Table of minimum optical phonon frequency, volume per atom and density for crystals of space group P2/m

Using GPAW 26.7.0 with PBE, minimum optical phonon frequency, volume per atom and density were computed for 13 crystals of space group P2/m, and these values make up the table below.

```json
[
  {"crystal": "K6BrCl5", "min. optical phonon at Γ (cm⁻¹)": 53.12, "volume per atom (Å³)": 32.9, "density (g/cm³)": 2.1},
  {"crystal": "Na5AgF6", "min. optical phonon at Γ (cm⁻¹)": 66.61, "volume per atom (Å³)": 13.5, "density (g/cm³)": 3.5},
  {"crystal": "AlNiCu2", "min. optical phonon at Γ (cm⁻¹)": 91.67, "volume per atom (Å³)": 12.2, "density (g/cm³)": 7.2},
  {"crystal": "MgCuF3", "min. optical phonon at Γ (cm⁻¹)": 75.89, "volume per atom (Å³)": 13.4, "density (g/cm³)": 3.6},
  {"crystal": "CaCuF3", "min. optical phonon at Γ (cm⁻¹)": 57.64, "volume per atom (Å³)": 18.1, "density (g/cm³)": 2.9},
  {"crystal": "Ti2SiGe", "min. optical phonon at Γ (cm⁻¹)": 88.75, "volume per atom (Å³)": 15.4, "density (g/cm³)": 5.3},
  {"crystal": "Cs5RbI6", "min. optical phonon at Γ (cm⁻¹)": 22.18, "volume per atom (Å³)": 50.0, "density (g/cm³)": 4.2},
  {"crystal": "Ta2VMn", "min. optical phonon at Γ (cm⁻¹)": 113.11, "volume per atom (Å³)": 15.3, "density (g/cm³)": 12.7},
  {"crystal": "Si3Ge", "min. optical phonon at Γ (cm⁻¹)": 76.29, "volume per atom (Å³)": 21.3, "density (g/cm³)": 3.1},
  {"crystal": "ZrW2Mo", "min. optical phonon at Γ (cm⁻¹)": 131.73, "volume per atom (Å³)": 17.1, "density (g/cm³)": 13.5},
  {"crystal": "Cs5RbCl6", "min. optical phonon at Γ (cm⁻¹)": 25.03, "volume per atom (Å³)": 36.1, "density (g/cm³)": 3.7},
  {"crystal": "SrCuF3", "min. optical phonon at Γ (cm⁻¹)": 40.14, "volume per atom (Å³)": 21.5, "density (g/cm³)": 3.2},
  {"crystal": "Si2GeSnO8", "min. optical phonon at Γ (cm⁻¹)": 148.89, "volume per atom (Å³)": 9.6, "density (g/cm³)": 5.4}
]
```

The minimum optical phonon frequency ranges from 22.18 cm⁻¹ for Cs5RbI6 up to 148.89 cm⁻¹ for Si2GeSnO8. Next, set minimum optical phonon frequency against volume per atom. On the whole, the crystals with a higher minimum optical phonon frequency are those with a smaller volume per atom. Compare ZrW2Mo with MgCuF3. With 131.73 cm⁻¹ against 75.89 cm⁻¹, ZrW2Mo has the higher minimum optical phonon frequency, and still its volume per atom is larger: 17.1 Å³ against 13.4 Å³. Splitting the table helps. For the 3 crystals that contain germanium, the mean minimum optical phonon frequency is 104.64 cm⁻¹, and for the remaining ones it is 67.71 cm⁻¹.